The following table contains calculated band gaps for 20 crystals of two elements. The calculations were done with G0W0@PBE in ABINIT. The crystal structures had been relaxed with rev-vdW-DF2 before these calculations. I derived the mean atomic mass from the chemical formula, not from the calculations.

```
crystal,structure,mean atomic mass (u),band gap (eV)
PbI2,CdI2 type,154,3.065
PbSe,rock salt,143,0.570
PbBr2,P6_3mc,122,3.706
InI,Cmcm,121,1.847
HfSe2,CdI2 type,112,1.124
PbCl2,P6_3mc,93,4.516
PbCl2,Cmce,93,4.466
HgCl2,P4_2/nmc,90,2.932
PdBr2,C2/c,89,1.659
ZrSe2,CdI2 type,83,0.788
PdCl2,C2/c,59,2.114
ZrS2,CdI2 type,52,1.613
BAs,zinc blende,43,1.836
GaN,Fmm2,42,1.667
GaN,P-6m2,42,2.115
GaN,zinc blende,42,2.590
AlN,P6_3/mmc,20,3.050
SiC,zinc blende,20,2.137
BN,P-6m2,12,5.774
BN,P6_3/mmc,12,4.870
```

The mean atomic mass and the band gap do not appear to be related in any clear way here. Of the crystals in the table, 3 contain selenium. Their mean band gap is 0.827 eV, while that of the others is 2.939 eV.